Crystals that contain oxygen: band gaps

VASP calculations with r2SCAN provided the band gaps of the 8 crystals that contain oxygen in the table. The crystal structures were relaxed beforehand with rVV10, a different method from the one used for these values. Values of the mean atomic mass were not calculated but follow from the composition stated in the formula.

| crystal | structure | band gap (eV) | mean atomic mass (u) |
|---|---|---|---|
| CdAg2SnO4 | P4mm | 0.00 | 63.9 |
| CdCu2SnO4 | P4mm | 0.00 | 52.8 |
| CuSnO2 | P4mm | 0.00 | 53.6 |
| PtSO | P3m1 | 0.75 | 81.0 |
| Y2Ge2O5 | P-3m1 | 0.88 | 44.8 |
| PdPtSe4O10 | P-1 | 0.89 | 48.6 |
| GeSnO4 | P-3m1 | 1.99 | 42.6 |
| ZnWO4 | C2/c | 3.43 | 52.2 |

The table shows a tendency for the band gap and the mean atomic mass to vary in opposite directions. PtSO and CdCu2SnO4 are one exception. PtSO has the larger band gap of the two, 0.75 eV compared with 0.00 eV, while its mean atomic mass, 81.0 u, is higher than that of CdCu2SnO4, 52.8 u. The tendency is also not followed by ZnWO4 relative to Y2Ge2O5: with a larger band gap (3.43 eV as opposed to 0.88 eV), ZnWO4 has a higher mean atomic mass (52.2 u as opposed to 44.8 u).